For 9 crystals of space group P4mm that contain ruthenium, the lattice parameters a were calculated with r2SCAN in VASP and collected in the table below. Mean atomic masses were taken from the composition given by each formula and were not part of the calculated results.

```
crystal        mean atomic mass (u)  a (Å)
Ru4BiP                       107.37   3.87
Ru4SbP                        92.84   3.85
Ru4AsP                        85.03   3.81
NbRu2Mo                       97.75   3.18
CoRuSiGe                      65.18   3.13
TiAlRhRu                      69.71   3.05
TiTaAlRu                      89.22   2.96
Al4CoRh2Ru                    59.22   2.95
AlGaNi2Cu2Ru2                 67.92   2.93
```

Ru4BiP showed the largest lattice parameter a in the table (3.87 Å), while the smallest lattice parameter a, 2.93 Å, was found for AlGaNi2Cu2Ru2. The crystals with the larger lattice parameter a generally also had the higher mean atomic mass.

Compared with TiTaAlRu, CoRuSiGe had a larger lattice parameter a, 3.13 Å against 2.96 Å, but a lower mean atomic mass, 65.18 u against 89.22 u, contrary to the tendency. Although the lattice parameter a of TiTaAlRu (2.96 Å) was close to that of Al4CoRh2Ru (2.95 Å), the mean atomic mass differed markedly between them, 89.22 u against 59.22 u. In the series Ru4AsP 3.81 Å, Ru4SbP 3.85 Å, Ru4BiP 3.87 Å, each replacement by the next element down the same group raised the lattice parameter a. The 3 crystals that contain phosphorus had a mean lattice parameter a of 3.84 Å, the others a mean of 3.03 Å.